# Computed mean nearest-neighbour distance and maximum zone-centre phonon frequency without LO shift for a set of crystals of space group P3m1

For 19 crystals of space group P3m1 we collect here the mean nearest-neighbour distance and maximum zone-centre phonon frequency without LO shift, obtained from calculations with r2SCAN in the unnamed code.

\begin{tabular}{lrr}
\hline
crystal & mean nearest-neighbour distance (Å) & max. phonon at Γ, no LO shift (cm⁻¹) \\
\hline
Al2AsP & 2.400 & 462.4 \\
GaAs2N3 & 1.927 & 835.5 \\
AlIn5As2P4 & 2.436 & 457.6 \\
GaIn3AsN3 & 2.192 & 553.2 \\
In6SbAs4P & 2.644 & 309.8 \\
SnPbC2 & 2.216 & 633.6 \\
MgCd2Te3 & 2.819 & 256.7 \\
ZnCd5Se3S3 & 2.533 & 316.5 \\
Cd6SeS5 & 2.556 & 294.0 \\
Cd2TeS & 2.622 & 255.2 \\
Al4PN3 & 1.943 & 779.6 \\
Hg4SeS3 & 2.580 & 274.0 \\
WSi3C4 & 1.903 & 843.2 \\
MgZnHgO3 & 1.994 & 597.5 \\
Zn2CdSe2S & 2.423 & 310.7 \\
SiGe4Sn3 & 2.540 & 369.4 \\
AgRh2Ru & 2.646 & 252.7 \\
TaVSi & 2.473 & 429.0 \\
Zn2Cd2Te3Se & 2.651 & 215.0 \\
\hline
\end{tabular}

Crystals with a larger mean nearest-neighbour distance mostly show a lower maximum zone-centre phonon frequency without LO shift, even if a few do not follow this pattern. One exception is In6SbAs4P: its mean nearest-neighbour distance of 2.644 Å is larger than that of Hg4SeS3 (2.580 Å), but its maximum zone-centre phonon frequency without LO shift, 309.8 cm⁻¹, is higher than the 274.0 cm⁻¹ of Hg4SeS3. Of the crystals in the table, MgCd2Te3 has the largest mean nearest-neighbour distance, at 2.819 Å, and WSi3C4 the smallest, at 1.903 Å.